**Comparing density and mean nearest-neighbour distance among crystals of space group C2/m**

Here we look at 10 crystals of space group C2/m. Their density and mean nearest-neighbour distance, as listed below, are results of calculations with rigid-ion Morse, performed in LAMMPS 22 Jul 2025. Only the mean atomic mass is not a calculated quantity here, as it follows from the formula.

| crystal | density (g/cm³) | mean atomic mass (u) | mean nearest-neighbour distance (Å) |
|---|---|---|---|
| Al4SiO8 | 3.7 | 20.3 | 1.7262 |
| Mg5ZnO6 | 4.1 | 23.6 | 2.1071 |
| Al4GeO8 | 4.1 | 23.7 | 1.7595 |
| ZrSi3O8 | 4.5 | 25.3 | 1.7990 |
| Mg4SiSnO8 | 4.1 | 26.6 | 1.9184 |
| Ti3GeO8 | 4.7 | 28.7 | 1.9238 |
| ZrTi3O8 | 4.6 | 30.2 | 1.9601 |
| TiSiSn2O8 | 5.7 | 36.8 | 1.8886 |
| BaCa3O4 | 4.4 | 40.2 | 2.4041 |
| Ba4ZrSnO8 | 6.3 | 63.4 | 2.2475 |

The mean nearest-neighbour distance ranges from 1.7262 Å for Al4SiO8 to 2.4041 Å for BaCa3O4. In most cases, a crystal whose mean nearest-neighbour distance is larger also has a mean atomic mass that is higher. Not every crystal fits this picture. For Mg5ZnO6 the mean nearest-neighbour distance is 2.1071 Å, which is larger than the 1.8886 Å of TiSiSn2O8, but for TiSiSn2O8 the mean atomic mass is 36.8 u, and that of Mg5ZnO6, 23.6 u, is lower.